Below are 9 crystals that contain iodine. For each, the formation energy, volume per atom and minimum direct gap were calculated. The calculations used vdW-DF-cx in SIESTA.

| crystal | formation energy (eV/atom) | volume per atom (Å³) | minimum direct gap (eV) |
|---|---|---|---|
| Li4AgI5 (I4/mmm) | -1.462 | 26.5 | 3.0 |
| CuAuICl (Pmm2) | -0.107 | 26.9 | 0.2 |
| CuAuIBr (Pmm2) | -0.099 | 28.7 | 0.2 |
| Mg2PI (R3m) | -0.748 | 30.5 | 1.2 |
| Sc2I3Br3 (R3) | -2.093 | 32.1 | 2.2 |
| Cd2I3Cl (R-3m) | -1.065 | 33.5 | 1.9 |
| Ba2I2O (Ibam) | -2.680 | 35.0 | 3.5 |
| CsPbI3 (cubic perovskite) | -1.429 | 49.9 | 1.3 |
| K3LaI6 (Fm-3m) | -1.766 | 51.9 | 3.4 |

Where the formation energy is higher, the minimum direct gap is mostly smaller. Check Li4AgI5 and Sc2I3Br3 for yourself. Li4AgI5 has the higher formation energy (-1.462 eV/atom, against -2.093 eV/atom for Sc2I3Br3), yet its minimum direct gap (3.0 eV) is larger than that of Sc2I3Br3 (2.2 eV).